## Results for crystals of space group P4/mmm: mean nearest-neighbour distance and density of states near the Fermi level

We calculated mean nearest-neighbour distance and density of states near the Fermi level for 8 crystals of space group P4/mmm with PBE+U. VASP 6.6.1 was used for all runs. The results are listed below.

```
crystal    mean nearest-neighbour distance (Å)  DOS within 0.2 eV of the Fermi level (states/eV per atom)
Ca2TiTaO6                                 2.12                                                       0.22
BaPd2As2                                  2.76                                                       0.39
LaPd2As2                                  2.72                                                       0.39
Sr2TiTaO6                                 2.16                                                       0.22
SrPd2As2                                  2.74                                                       0.41
TiTaPb2O6                                 2.16                                                       0.33
Ba2TiTaO6                                 2.20                                                       0.24
KPd2As2                                   2.74                                                       0.63
```

Crystals with a larger mean nearest-neighbour distance mostly have a higher density of states near the Fermi level as well. An exception: BaPd2As2 has a larger mean nearest-neighbour distance than SrPd2As2 (2.76 Å against 2.74 Å), yet its density of states near the Fermi level of 0.39 states/eV per atom is lower than the 0.41 states/eV per atom of SrPd2As2. Down the group, with only one element changed, the mean nearest-neighbour distance rises steadily: Ca2TiTaO6 2.12 Å, Sr2TiTaO6 2.16 Å, Ba2TiTaO6 2.20 Å.

Some of these crystals exist only on paper. Calculations like these cannot show whether all of them can be made.